**The elastic constant C33, Poisson's ratio and volume per atom of crystals of space group R3 that contain oxygen**

Below are calculated values of the elastic constant C33, Poisson's ratio and volume per atom for 19 crystals of space group R3 that contain oxygen. The method is MACE-MPA-0, and the program is MACE 0.3.16. The mean atomic mass depends only on the formula, not on the calculations.

<table>
<tr><th>crystal</th><th>C33 (GPa)</th><th>mean atomic mass (u)</th><th>Poisson's ratio</th><th>volume per atom (Å³)</th></tr>
<tr><td>KLiBi2O6</td><td>106.2</td><td>56.0</td><td>0.25</td><td>14.37</td></tr>
<tr><td>LaRuBi2O6</td><td>108.8</td><td>75.4</td><td>0.41</td><td>15.36</td></tr>
<tr><td>ScInBi2O6</td><td>118.3</td><td>67.4</td><td>0.31</td><td>14.61</td></tr>
<tr><td>La5AlO9</td><td>131.0</td><td>57.7</td><td>0.42</td><td>16.03</td></tr>
<tr><td>ZnCdGePbO6</td><td>164.1</td><td>55.4</td><td>0.37</td><td>12.32</td></tr>
<tr><td>Y2GaTlO6</td><td>168.6</td><td>54.8</td><td>0.34</td><td>13.57</td></tr>
<tr><td>LuY3O6</td><td>183.5</td><td>53.8</td><td>0.30</td><td>14.59</td></tr>
<tr><td>Lu2MgHfO6</td><td>191.2</td><td>64.9</td><td>0.28</td><td>12.63</td></tr>
<tr><td>ZnIn2SnO6</td><td>191.4</td><td>51.0</td><td>0.33</td><td>12.51</td></tr>
<tr><td>Zn3TeO6</td><td>196.1</td><td>42.0</td><td>0.38</td><td>11.23</td></tr>
<tr><td>LaSc2GaO6</td><td>198.5</td><td>39.5</td><td>0.31</td><td>12.33</td></tr>
<tr><td>Li4TaNb2BiO12</td><td>198.7</td><td>39.8</td><td>0.24</td><td>11.37</td></tr>
<tr><td>LaTiRu2O6</td><td>201.1</td><td>48.5</td><td>0.41</td><td>12.08</td></tr>
<tr><td>LuYSc2O6</td><td>215.6</td><td>45.0</td><td>0.29</td><td>13.10</td></tr>
<tr><td>YScGa2O6</td><td>231.8</td><td>36.9</td><td>0.32</td><td>11.66</td></tr>
<tr><td>TiMn3O6</td><td>242.6</td><td>30.9</td><td>0.35</td><td>11.05</td></tr>
<tr><td>LaAlGa2O6</td><td>263.4</td><td>40.1</td><td>0.33</td><td>11.17</td></tr>
<tr><td>BaAl2SnO6</td><td>274.6</td><td>40.6</td><td>0.30</td><td>11.80</td></tr>
<tr><td>Ti3VO6</td><td>278.7</td><td>29.1</td><td>0.37</td><td>10.69</td></tr>
</table>

Knowing the mean atomic mass of a crystal here says little about its Poisson's ratio. Among the crystals, 5 contain lanthanum. Their mean Poisson's ratio is 0.38, against 0.32 for the rest. For KLiBi2O6 and ZnCdGePbO6, the mean atomic mass is nearly the same, 56.0 u against 55.4 u. The Poisson's ratio differs clearly, 0.25 against 0.37. At the top of the range in Poisson's ratio stands La5AlO9, with 0.42. At the bottom stands Li4TaNb2BiO12, with 0.24.